For each of 9 palladium vacancies, the table lists the outward shift of the neighbours and maximum shift of a host atom. These are computed values, obtained with SevenNet-l3i5 as implemented in SevenNet 0.13.0.

| crystal | crystal structure | defect | mean outward shift of neighbours (Å) | max. shift of a host atom (Å) |
|---|---|---|---|---|
| LaPd2Ge2 | I4/mmm | Pd vacancy, cell of 24 atoms | -0.2 | 0.19 |
| Zn3Pd | P-6m2 | Pd vacancy, cell of 35 atoms | -0.1 | 0.12 |
| FePd | R-3m | Pd vacancy, cell of 31 atoms | 0.0 | 0.16 |
| Cu4Pd | I4/m | Pd vacancy, cell of 29 atoms | -0.1 | 0.08 |
| PdTe | NiAs type | Pd vacancy, cell of 31 atoms | 0.0 | 0.14 |
| PdSi | Pnma | Pd vacancy, cell of 31 atoms | -0.1 | 0.12 |
| Fe2PdPt | I4/mmm | Pd vacancy, cell of 31 atoms | -0.1 | 0.16 |
| Au3Pd | Cu3Au type | Pd vacancy, cell of 31 atoms | 0.0 | 0.03 |
| Sr2PdO3 | Immm | Pd vacancy, +3.6% biaxial strain in the (001) plane, cell of 29 atoms | 0.2 | 0.20 |

No crystal in the table exceeds the maximum shift of a host atom of the Pd vacancy in Sr2PdO3, which is 0.20 Å, and none falls below that of the Pd vacancy in Au3Pd, which is 0.03 Å. We see no clear connection between the maximum shift of a host atom and the outward shift of the neighbours of these crystals.